**The minimum direct gap, bulk modulus and shear modulus of crystals that contain mercury from calculation**

Below are the minimum direct gap, bulk modulus and shear modulus of 10 crystals that contain mercury, all calculated with WC using SIESTA 5.4.2.

| crystal | structure | minimum direct gap (eV) | bulk modulus (GPa) | shear modulus (GPa) |
|---|---|---|---|---|
| Na4HgSb2 | R-3m | 0.911 | 19.12 | 8.80 |
| Na4HgAs2 | R-3m | 0.714 | 22.67 | 11.29 |
| MgHgTe2 | P3m1 | 0.478 | 38.13 | 11.12 |
| Li2HgSiSe4 | I-42m | 1.495 | 38.21 | 11.87 |
| Mg2HgTe2Se | P3m1 | 0.811 | 41.45 | 12.23 |
| Hg3PbTe4 | P-43m | 1.002 | 46.69 | 8.02 |
| MgHgSe2 | P3m1 | 0.418 | 48.35 | 12.07 |
| MgHgS2 | P-4m2 | 1.258 | 57.05 | 15.21 |
| ZnHgS2 | P6_3mc | 0.491 | 64.74 | 16.15 |
| Mg3HgF8 | C2/m | 3.618 | 72.81 | 32.80 |

Where the shear modulus is higher, the bulk modulus is mostly higher too. Na4HgAs2 does not follow this: its shear modulus is higher than that of Hg3PbTe4 (11.29 GPa against 8.02 GPa), yet its bulk modulus is lower (22.67 GPa against 46.69 GPa). The shear modulus is highest for Mg3HgF8 (32.80 GPa) and lowest for Hg3PbTe4 (8.02 GPa).